# Point defects in crystals that contain aluminium with their calculated maximum shift of a host atom and density of states near the Fermi level

The table lists the maximum shift of a host atom and density of states near the Fermi level of 16 point defects in crystals that contain aluminium. All values were calculated with PBE in CP2K.

| crystal | crystal structure | defect | max. shift of a host atom (Å) | DOS within 0.4 eV of the Fermi level (states/eV per atom) |
|---|---|---|---|---|
| VAl | WC type | Al-on-V antisite, cell of 36 atoms | 0.06 | 0.805 |
| ScAl2 | cubic Laves | Al vacancy, cell of 23 atoms | 0.11 | 0.699 |
| LaAlRu | Imma | Al-on-Ru antisite, +2.25% biaxial strain in the (001) plane, cell of 24 atoms | 0.23 | 0.696 |
| CaAl2 | cubic Laves | Ca vacancy, cell of 23 atoms | 0.23 | 0.536 |
| AlGaNi2 | Heusler | Ga vacancy, cell of 31 atoms | 0.04 | 0.499 |
| LaAl2Pb2 | P-3m1 | Al vacancy, cell of 29 atoms | 0.46 | 0.457 |
| TiAl4Cu | Cmmm | Al vacancy (site 3 of 5), cell of 23 atoms | 0.19 | 0.438 |
| BaAl9Fe2 | P6/mmm | Fe vacancy, cell of 23 atoms | 0.10 | 0.414 |
| GaAlP2 | P4/mmm | Al-on-P antisite (next to 4 Al and 2 Ga), cell of 32 atoms | 0.19 | 0.358 |
| ZnAl6Pd | Pmmm | O interstitial, cell of 33 atoms | 0.14 | 0.342 |
| Al2CoRu | Heusler | Al-on-Co antisite, cell of 32 atoms | 0.11 | 0.337 |
| SrAl4 | I4/mmm | Al vacancy (4-fold site), cell of 24 atoms | 0.21 | 0.327 |
| CaAl9CoAu | P-6m2 | Co interstitial, cell of 25 atoms | 0.73 | 0.326 |
| Al4CuIrRu2 | Pmmm | Al-on-Ir antisite, cell of 32 atoms | 0.09 | 0.321 |
| TiNb2Al9 | C2/m | C interstitial, cell of 37 atoms | 0.10 | 0.235 |
| Al6PN5 | P3m1 | Li interstitial, cell of 37 atoms | 0.11 | 0.129 |

Sorted by maximum shift of a host atom, the crystals show no orderly pattern in their densities of states near the Fermi level. The Co interstitial in CaAl9CoAu has the largest maximum shift of a host atom in the table, 0.73 Å. The smallest maximum shift of a host atom belongs to the Ga vacancy in AlGaNi2, at 0.04 Å.